Results for crystals that contain fluorine, band gaps

For 21 crystals that contain fluorine I computed the band gaps with HSE06 in VASP 6.6.1, and the results are collected in the table below. Before these calculations, all structures had been relaxed with PBEsol. The mean atomic mass in the table is not a calculated result but follows directly from the formula.

```
crystal	structure	mean atomic mass (u)	band gap (eV)
Pb2SbF	P4/mmm	138.8	0.000
PbBrF	P4/nmm	102.0	3.545
BaCdAsF	P4/nmm	85.9	1.705
CsPbF3	cubic perovskite	79.4	3.756
Cd3Br4F2	I4/mmm	77.2	3.166
BaCdPF	P4/nmm	74.9	1.881
Ba3PbF8	Pm-3m	64.3	6.920
SrBrF	P6_3/mmc	62.2	6.311
CaZnSbF	P4/nmm	61.6	1.029
ZrHfN2F2	P-4m2	56.0	4.880
LaAgF4	P-6m2	53.8	4.590
CdF2	rutile	50.1	4.971
SrClF	P6_3/mmc	47.4	7.124
BaCaF4	R-3m	42.2	8.561
Rb2KCrF6	Fm-3m	37.6	6.034
YF3	ReO3 type	36.5	9.306
K2ClF	P4/mmm	33.2	6.964
CrF2	P2_1/c	30.0	3.716
CaF2	fluorite	26.0	9.481
ScF3	ReO3 type	25.5	8.836
AlF3	R-3c	21.0	10.306
```

AlF3 has the largest band gap in the table at 10.306 eV, while Pb2SbF has the smallest at 0.000 eV. As a rough rule in this table, the band gap is smaller for crystals whose mean atomic mass is higher, although not every pair follows it.

This does not hold for Ba3PbF8 and CrF2: the mean atomic mass of Ba3PbF8 is higher (64.3 u compared with 30.0 u), but its band gap is larger, 6.920 eV against 3.716 eV. CsPbF3 versus CaZnSbF breaks the pattern too. Although CsPbF3 is the one with the higher mean atomic mass (79.4 u, where CaZnSbF has 61.6 u), its band gap is larger, with 3.756 eV for CsPbF3 compared with 1.029 eV for CaZnSbF. For the 4 crystals that contain cadmium, the mean band gap is 2.931 eV. The rest of the table averages 5.962 eV. SrBrF and CaZnSbF are close in mean atomic mass (62.2 u compared with 61.6 u) while their band gap values, 6.311 eV and 1.029 eV, are well apart.